### Maximum zone-centre phonon frequency without LO shift and mean nearest-neighbour distance of crystals that contain tungsten

Calculated maximum zone-centre phonon frequency without LO shift and mean nearest-neighbour distance are tabulated for 12 crystals that contain tungsten. Calculations were done with r2SCAN in the unnamed plane-wave code.

| crystal | structure | max. phonon at Γ, no LO shift (cm⁻¹) | mean nearest-neighbour distance (Å) |
|---|---|---|---|
| NiW | Pmma | 252.70 | 2.591 |
| W3P2C | R32 | 497.53 | 2.349 |
| TaNbW2 | P4/mmm | 240.24 | 2.794 |
| BaWSe4 | I4_1/a | 320.04 | 2.493 |
| Nb3W5 | R32 | 271.35 | 2.635 |
| WSiGe | P4/nmm | 412.91 | 2.590 |
| Al2W4CN | P-3m1 | 722.82 | 2.316 |
| WPbO4 | I4_1/amd | 954.39 | 1.908 |
| TaAlW | P-6m2 | 250.11 | 2.685 |
| Pt2W | I4/mmm | 178.20 | 2.736 |
| CoW | CsCl type | 225.29 | 2.597 |
| W3MoO12 | Pmm2 | 1046.31 | 1.810 |

TaNbW2 has the largest mean nearest-neighbour distance in the table, at 2.794 Å. W3MoO12 has the smallest, at 1.810 Å. Where the mean nearest-neighbour distance is larger, the maximum zone-centre phonon frequency without LO shift is usually lower. The trend is not followed by TaAlW and CoW. The mean nearest-neighbour distance of TaAlW is larger (2.685 Å, against 2.597 Å for CoW), while the maximum zone-centre phonon frequency without LO shift of TaAlW, at 250.11 cm⁻¹, is higher than the 225.29 cm⁻¹ of CoW.